This table gives the electron affinity, mean nearest-neighbour distance, surface energy and band gap of 13 films that contain aluminium. The values are results of calculations with PBEsol in the unnamed plane-wave code.

```
crystal             crystal structure    film  electron affinity (eV)  mean nearest-neighbour distance (Å)  surface energy (J/m²)  band gap (eV)
Al3InSb3As(11-20)                 R3m   4.3 Å                    3.45                                2.659                  0.718          0.841
Al4GaSb5(11-20)                   R3m   8.7 Å                    4.20                                2.651                  0.605          0.622
AlGa4Sb5(11-20)                   R3m   4.3 Å                    3.87                                2.607                  0.477          1.019
AlAuTe2(11-20)                   P3m1   4.4 Å                    3.66                                2.591                  0.081          1.837
AlGa2In2As5(11-20)                R3m   8.3 Å                    4.02                                2.475                  0.590          1.038
AlAs(10-10)                  wurtzite  13.9 Å                    3.95                                2.429                  0.709          1.408
Al2GaInP4(11-20)                  R3m   3.9 Å                    3.82                                2.319                  0.697          1.978
NaAlO2(11-20)                    R-3m   8.6 Å                    1.93                                1.964                  1.517          3.074
ScAl2InN4(11-20)                 P3m1   8.3 Å                    3.39                                1.931                  1.547          1.436
Li3Al2GaO6(010)                  C2/m   8.5 Å                    2.65                                1.888                  2.067          3.425
TaAlO4(010)                      Pbcn  16.9 Å                    3.79                                1.854                  1.380          3.289
ScAl2InO6(010)                 P2_1/c   5.1 Å                    4.15                                1.788                  1.175          2.151
AlAsN2O(010)                       Cc   8.7 Å                    4.27                                1.728                  1.556          2.124
```

The band gap reaches its maximum for Li3Al2GaO6(010) and its minimum for Al4GaSb5(11-20). The two values are 3.425 eV and 0.622 eV. The band gap and the mean nearest-neighbour distance tend to move in opposite directions. Where the band gap is larger, the mean nearest-neighbour distance is mostly smaller. Not every pair follows this. Li3Al2GaO6(010) has a band gap of 3.425 eV, and AlAsN2O(010) one of 2.124 eV. The mean nearest-neighbour distance of Li3Al2GaO6(010) is larger, however, at 1.888 Å compared with 1.728 Å.